A look at mean nearest-neighbour distance, band gap and effective electron mass in crystals that contain tellurium

For 6 crystals that contain tellurium, we calculated the mean nearest-neighbour distance, band gap and effective electron mass with PBEsol, using VASP 6.6.1, and gathered the results in the table.

```
crystal	structure	mean nearest-neighbour distance (Å)	band gap (eV)	electron mass (mₑ)
Mg4TeSe2S	Pmm2	2.5625	1.717	0.214
Li2Sc2Te3Se	R3m	2.6593	1.018	1.614
Sb2TeS2	I4_1md	2.5854	0.996	0.606
Mg2Zn3PbTe6	P3m1	2.7125	0.987	0.784
RbAuTe	Pmma	2.9472	0.800	0.452
KLiHgTe2	I-4m2	3.0296	0.524	0.086
```

A larger band gap mostly comes with a smaller mean nearest-neighbour distance. Li2Sc2Te3Se and Sb2TeS2 go against this trend. Li2Sc2Te3Se has the larger band gap (1.018 eV against 0.996 eV), yet its mean nearest-neighbour distance is larger, at 2.6593 Å against 2.5854 Å. No crystal in the table exceeds the band gap of Mg4TeSe2S, at 1.717 eV, and none falls below that of KLiHgTe2, at 0.524 eV.